## A look at mean nearest-neighbour distance and minimum direct gap in crystals of three elements

None of the values below were measured. The mean nearest-neighbour distance and minimum direct gap of these 15 crystals of three elements were calculated with rev-vdW-DF2 in Quantum ESPRESSO.

| crystal | mean nearest-neighbour distance (Å) | minimum direct gap (eV) |
|---|---|---|
| NbAlF8 (Amm2) | 1.7767 | 4.23 |
| Pb3P2O8 (R-3m) | 1.7646 | 3.47 |
| InB5N6 (P-62m) | 1.5207 | 3.26 |
| AlBN2 (Pm) | 1.5373 | 3.05 |
| PbBrF (P4/nmm) | 2.7731 | 2.52 |
| Pb3SeO6 (P2_1/m) | 1.9707 | 2.34 |
| GaBN2 (Pmm2) | 1.5477 | 2.25 |
| WMoS4 (Cm) | 2.4123 | 1.59 |
| LiPO2 (P4mm) | 1.8453 | 1.58 |
| AlInP2 (P-4m2) | 2.4363 | 1.57 |
| AgPO3 (R3m) | 1.6949 | 1.55 |
| Sc4CdTe7 (P-3m1) | 2.8961 | 1.09 |
| IrTe6I3 (R-3c) | 2.8268 | 0.78 |
| SnPbTe2 (Amm2) | 2.9906 | 0.67 |
| GeSn2Se6 (P-31m) | 2.6405 | 0.49 |

By and large, the larger the mean nearest-neighbour distance, the smaller the minimum direct gap. The tendency has exceptions, among them PbBrF and AgPO3. Although the mean nearest-neighbour distance of PbBrF is larger, at 2.7731 Å against 1.6949 Å, its minimum direct gap is larger: 2.52 eV against 1.55 eV.

Looking at mean nearest-neighbour distance alone, SnPbTe2 leads with 2.9906 Å, and InB5N6 trails with 1.5207 Å. In mean nearest-neighbour distance, PbBrF and IrTe6I3 hardly differ (2.7731 Å and 2.8268 Å), yet the minimum direct gap of PbBrF is 2.52 eV while that of IrTe6I3 is 0.78 eV.